## Formation energy and mean nearest-neighbour distance for a set of crystals that contain phosphorus

Using UPET with PET-MAD-S 1.6, formation energy and mean nearest-neighbour distance were computed for 8 crystals that contain phosphorus, and these values make up the table below.

| crystal | structure | formation energy (eV/atom) | mean nearest-neighbour distance (Å) |
|---|---|---|---|
| Ta3NbP4 | C2 | −1.036 | 2.53 |
| Al2InP3 | P3m1 | −0.589 | 2.39 |
| Ge3Sn3P5N3 | P-6 | 0.356 | 2.14 |
| SnPI | Cm | −0.046 | 2.70 |
| Ga6As5P | Cm | −0.452 | 2.43 |
| WP | Pnma | −0.393 | 2.45 |
| Cd3P2 | P-3m1 | −0.058 | 2.68 |
| Sr4Bi2PN | Amm2 | −0.858 | 2.88 |

The formation energy ranges from −1.036 eV/atom for Ta3NbP4 up to 0.356 eV/atom for Ge3Sn3P5N3. For this set, knowing formation energy tells us little about mean nearest-neighbour distance.